### Results for point defects in crystals that contain molybdenum: change in volume per atom and substitution energy

This section reports calculated values of the change in volume per atom and substitution energy for 15 point defects in crystals that contain molybdenum. All calculations were carried out in the unnamed code at the PBE+D3(BJ) level.

| crystal | crystal structure | defect | change in volume (%) | substitution energy (eV) |
|---|---|---|---|---|
| W3MoS8 | Imm2 | Sb-doped, cell of 48 atoms | 1.93 | 5.397 |
| NbMoS4 | P-6m2 | In-doped, cell of 24 atoms | 2.17 | 4.272 |
| TaMo3S8 | P-6m2 | Fe-doped, cell of 36 atoms | −0.84 | 2.817 |
| TaMoS4 | P-6m2 | As-doped, cell of 24 atoms | 0.26 | 2.391 |
| NbWMo2S8 | Pm | As-doped, cell of 36 atoms | −0.46 | 1.921 |
| Mo4TeSe4S3 | Cm | Sb-doped, cell of 24 atoms | 0.98 | 1.919 |
| WMoSe3S | Cm | P-doped, cell of 24 atoms | −0.76 | 1.662 |
| MoSe2 | R3m | As-doped, −0.75% biaxial strain in the (0001) plane, cell of 36 atoms | −1.85 | 1.388 |
| VMo3S8 | Pmm2 | Re-doped, cell of 24 atoms | −1.93 | 1.135 |
| Mo2Te3Se | P3m1 | Br-doped, cell of 24 atoms | 0.25 | 0.821 |
| WMo3Te7S | Pm | Cl-doped, cell of 48 atoms | 0.63 | 0.614 |
| Mo4Te3S5 | P3m1 | Se-doped, cell of 48 atoms | 0.43 | 0.367 |
| TiPdMoS6 | Cm | Se-doped, cell of 45 atoms | 0.48 | 0.302 |
| VMoTeS3 | P3m1 | Nb-doped, cell of 24 atoms | 1.01 | −0.278 |
| Ta2WMoS8 | Cm | Cl-doped, cell of 24 atoms | 0.00 | −0.341 |

Among the entries, Sb-doped W3MoS8 has the highest substitution energy, at 5.397 eV, and Cl-doped Ta2WMoS8 has the lowest substitution energy, at −0.341 eV. For the crystals considered here, the substitution energy and the change in volume per atom vary largely independently of each other. A comparison of group means shows that the 5 crystals that contain tellurium average 0.689 eV in substitution energy, and the others 2.094 eV. Defect energies here refer to neutral defects, with the pure elements as the source and sink of exchanged atoms.